**Table of effective hole mass and density for crystals that contain oxygen**

Calculated effective hole mass and density for 8 crystals that contain oxygen. Method PBE, program VASP.

\begin{tabular}{lrr}
\hline
crystal & hole mass (mₑ) & density (g/cm³) \\
\hline
Lu4ZrSe4O4 (C2/m) & 0.44 & 7.88 \\
ZnGeO2 (Cmc2\_1) & 0.72 & 5.76 \\
SiSn3O8 (Immm) & 1.44 & 6.20 \\
Zr2SiGeO8 (I-4) & 1.59 & 5.46 \\
ZnSiO3 (Ibam) & 1.62 & 3.26 \\
KCa4AsO3 (P-6m2) & 2.16 & 2.43 \\
Si3SnO8 (P3m1) & 2.18 & 2.31 \\
CaGa2Si2O8 (P-3c1) & 2.84 & 3.37 \\
\hline
\end{tabular}

Of all entries, CaGa2Si2O8 has the largest effective hole mass and Lu4ZrSe4O4 the smallest (2.84 mₑ and 0.44 mₑ). In most rows a larger effective hole mass goes with a lower density. Counterexample: effective hole mass of CaGa2Si2O8 is larger than that of KCa4AsO3 (2.84 mₑ, 2.16 mₑ), yet the density of CaGa2Si2O8 is higher (3.37 g/cm³, 2.43 g/cm³). The 5 crystals that contain silicon average 1.93 mₑ in effective hole mass. The others average 1.11 mₑ.